This table gives the ionisation energy, band gap and electron affinity of 8 films that contain niobium. Every value was computed with PBE using GPAW 26.7.0. Relaxation of the structures had been done with PBEsol ahead of these runs.

<table>
<tr><th>crystal</th><th>crystal structure</th><th>film</th><th>ionisation energy (eV)</th><th>band gap (eV)</th><th>electron affinity (eV)</th></tr>
<tr><td>LiNbO3(11-20)</td><td>R-3</td><td>10.4 Å</td><td>7.06</td><td>3.738</td><td>3.3</td></tr>
<tr><td>Li2TaNbO6(11-20)</td><td>R-3</td><td>10.3 Å</td><td>6.98</td><td>3.169</td><td>3.8</td></tr>
<tr><td>NbNO(100)</td><td>I4_1md</td><td>3.9 Å</td><td>6.78</td><td>1.878</td><td>4.9</td></tr>
<tr><td>Nb2O5(100)</td><td>Pmmn</td><td>9.5 Å</td><td>6.29</td><td>1.763</td><td>4.5</td></tr>
<tr><td>YNbO4(110)</td><td>C2/c</td><td>9.5 Å</td><td>5.29</td><td>3.431</td><td>1.9</td></tr>
<tr><td>MgNb2O5(001)</td><td>Cmcm</td><td>4.9 Å</td><td>5.21</td><td>1.194</td><td>4.0</td></tr>
<tr><td>Ta2NbN5(001)</td><td>–</td><td>10 Å, Nb at the surface</td><td>4.57</td><td>1.220</td><td>3.4</td></tr>
<tr><td>NbP(110)</td><td>I4_1md</td><td>8.2 Å</td><td>3.93</td><td>0.000</td><td>3.9</td></tr>
</table>

Among all entries, LiNbO3(11-20) shows the highest ionisation energy (7.06 eV) and NbP(110) the lowest (3.93 eV). Crystals with a higher ionisation energy mostly have a larger band gap as well, though not without exceptions. Consider NbNO(100) and YNbO4(110). Although the ionisation energy of NbNO(100) is higher (6.78 eV against 5.29 eV), its band gap is smaller: 1.878 eV against 3.431 eV. Close in ionisation energy, at 5.29 eV and 5.21 eV, the crystals YNbO4(110) and MgNb2O5(001) still differ markedly in band gap, with 3.431 eV and 1.194 eV.